### Calculated formation energy and minimum optical phonon frequency of crystals that contain tellurium

This table gives the formation energy and minimum optical phonon frequency of 19 crystals that contain tellurium as calculated with PBEsol in the unnamed plane-wave code.

| crystal | formation energy (eV/atom) | min. optical phonon at Γ (cm⁻¹) |
|---|---|---|
| Cu3SbTe4 (I-42m) | -0.0114 | 49.15 |
| InAuTe2 (R3m) | -0.1450 | 23.78 |
| Bi2Sb2Te5S (Cm) | -0.1715 | 27.25 |
| GaAgHg2Te4 (I-42m) | -0.1843 | 24.80 |
| Zn2GaAgTe4 (I-42m) | -0.3096 | 41.90 |
| GaInCdTe4 (I-4) | -0.3279 | 46.85 |
| Pd3PtTe4 (P-3m1) | -0.3399 | 42.76 |
| Cd2Hg2TeSe3 (Pm) | -0.3478 | 15.99 |
| Zn3HgTe2Se2 (P3m1) | -0.3891 | 21.02 |
| Cd4Te2SeS (Pm) | -0.4571 | 24.05 |
| Cd5TeSe2S2 (I-4m2) | -0.5456 | 29.28 |
| Zn4CdTeSe4 (Imm2) | -0.5783 | 34.76 |
| NaCoTeO (R3m) | -0.5827 | 97.14 |
| Zn4TeSe2S (P3m1) | -0.5993 | 36.07 |
| KNaAl2Te4 (I422) | -0.7023 | 48.44 |
| Mg3Te2Se (I-4m2) | -0.9408 | 45.74 |
| SrCoTeO (Cmcm) | -1.0842 | 34.42 |
| MgPb2TeO6 (Fm-3m) | -1.5065 | -117.31 |
| LaBiTeO2 (I4mm) | -1.9792 | 54.43 |

In these data the formation energy does not follow the minimum optical phonon frequency in any evident way. By convention, the table gives imaginary phonon frequencies as negative values. A structure with an imaginary frequency is not stable in the form in which it was computed.